# Results for crystals that contain tellurium: band gap and formation energy

This section reports calculated band gap and formation energy for 9 crystals that contain tellurium. All values were obtained with PBEsol as implemented in the unnamed code.

| crystal | band gap (eV) | formation energy (eV/atom) |
|---|---|---|
| Si2SnTe8C (P3m1) | 0.000 | 0.6416 |
| Sn2TeS3 (R-3m) | 0.000 | -0.3338 |
| Cd8Te4Se3S (C2/m) | 0.000 | -0.3556 |
| InAgTeO (P3m1) | 0.000 | -0.3822 |
| Pb8Te4Se3S (C2/m) | 0.400 | -0.4499 |
| Mg2Cd3Te5 (R3m) | 1.064 | -0.5587 |
| Be7HgTe2Se6 (Amm2) | 1.787 | -0.5783 |
| Li2YSbTe2Se2 (P2/m) | 0.596 | -0.9804 |
| Ca2MgTeO6 (Fm-3m) | 2.895 | -2.2965 |

For the 3 crystals that contain sulfur, the band gap averages 0.133 eV. The corresponding figure for the other crystals is 1.057 eV. Across the table, the band gap tends to decrease as the formation energy increases, though not in every case. The tendency does not hold for Mg2Cd3Te5 and Li2YSbTe2Se2: with -0.5587 eV/atom the formation energy of Mg2Cd3Te5 is higher than the -0.9804 eV/atom of Li2YSbTe2Se2, while the band gap of Mg2Cd3Te5, 1.064 eV, is larger than that of Li2YSbTe2Se2, 0.596 eV.

It is known that PBEsol generally yields band gaps below the measured values.